Calculations with HSE06@PBE in GPAW 26.7.0 supplied the ionisation energy and band gap of the 7 films that contain cadmium shown in the table. All structures had been relaxed with r2SCAN prior to the calculations reported here.

```
crystal         crystal structure    film  ionisation energy (eV)  band gap (eV)
Zn2CdS3(100)               Cmc2_1   5.9 Å                    7.18          3.678
ZnCdSeS(010)               Pmc2_1  14.1 Å                    6.28          2.266
CdPbSeS(11-20)               P3m1   6.1 Å                    5.29          1.759
CdZnS2(11-20)                 R3m  11.8 Å                    6.70          2.809
CdP2(010)                  Pna2_1   8.2 Å                    5.26          1.301
CsCdBr3(10-10)           P6_3/mmc  13.2 Å                    6.53          4.170
CdS(10-10)               wurtzite  10.7 Å                    6.60          2.324
```

In most pairs of crystals, the one whose ionisation energy is higher also has the larger band gap. CdZnS2(11-20) has a higher ionisation energy than CsCdBr3(10-10) (6.70 eV against 6.53 eV), yet its band gap is smaller, at 2.809 eV against 4.170 eV.

The ionisation energy ranges from 5.26 eV for CdP2(010) to 7.18 eV for Zn2CdS3(100). Although their ionisation energy is almost equal (6.53 eV for CsCdBr3(10-10), 6.60 eV for CdS(10-10)), the two crystals differ markedly in band gap, with 4.170 eV and 2.324 eV. A mean ionisation energy of 6.72 eV applies to the 3 crystals that contain zinc, while the rest average 5.92 eV.